Calculation record: density and mean nearest-neighbour distance of crystals that contain tin

Calculations with PBEsol in Quantum ESPRESSO 7.5 gave the density and mean nearest-neighbour distance of 9 crystals that contain tin, which the table reports.

```
crystal      structure  density (g/cm³)  mean nearest-neighbour distance (Å)
Sn3Te2Se          C2/m              6.5                               3.0339
Ti12In2TlSn      P-6m2              6.7                               2.8875
GeSnSe2           R-3m              6.1                               2.8422
CdSnS2            R-3m              5.7                               2.7576
HgSnPb3S5         I4mm              7.5                               2.7500
Sn2TeS3           R-3m              5.0                               2.6385
Si3Ge4Sn         P-43m              4.5                               2.4410
Sr2TiSnO6       P4/mcc              5.8                               2.0946
HfZnGeSnO6          R3              7.3                               2.0561
```

In the table, the density of HgSnPb3S5 (7.5 g/cm³) is the highest, and that of Si3Ge4Sn (4.5 g/cm³) the lowest. No consistent trend connects the mean nearest-neighbour distance with the density here.